For 8 crystals of space group Pm, we calculated Young's modulus, Poisson's ratio and maximum zone-centre phonon frequency without LO shift with PET-OMat-S+D3(BJ), using UPET. The results are given in the following table.

```
crystal,Young's modulus (GPa),Poisson's ratio,"max. phonon at Γ, no LO shift (cm⁻¹)"
Cd4Te2SeS,33.02,0.379,258.09
Zn4Te2SeS,59.14,0.316,292.63
Ga2In2Sb2AsP,65.07,0.293,307.54
In4TeSe2S,33.52,0.282,268.69
ZrSnSe2S2,49.51,0.275,313.45
SiSnSe2S2,49.47,0.274,424.30
As3PSe6,44.26,0.265,317.88
HfPtSe2S2,60.08,0.264,327.43
```

Of all entries, Cd4Te2SeS shows the lowest maximum zone-centre phonon frequency without LO shift, 258.09 cm⁻¹, and SiSnSe2S2 the highest, 424.30 cm⁻¹. There is a general tendency for the maximum zone-centre phonon frequency without LO shift to be lower in crystals whose Poisson's ratio is higher. Not every pair follows the rule. For Zn4Te2SeS the Poisson's ratio is 0.316 and for In4TeSe2S it is 0.282, yet the maximum zone-centre phonon frequency without LO shift of Zn4Te2SeS (292.63 cm⁻¹) is higher than that of In4TeSe2S (268.69 cm⁻¹). The mean maximum zone-centre phonon frequency without LO shift is 338.12 cm⁻¹ for the crystals outside the group of 3 that contain tellurium, and 273.14 cm⁻¹ within that group. ZrSnSe2S2 and SiSnSe2S2 have nearly the same Poisson's ratio (0.275 and 0.274), but their maximum zone-centre phonon frequency without LO shift differs clearly: 313.45 cm⁻¹ against 424.30 cm⁻¹. Calculations of this kind do not show whether all of these crystals can be made, and some of them exist only on paper.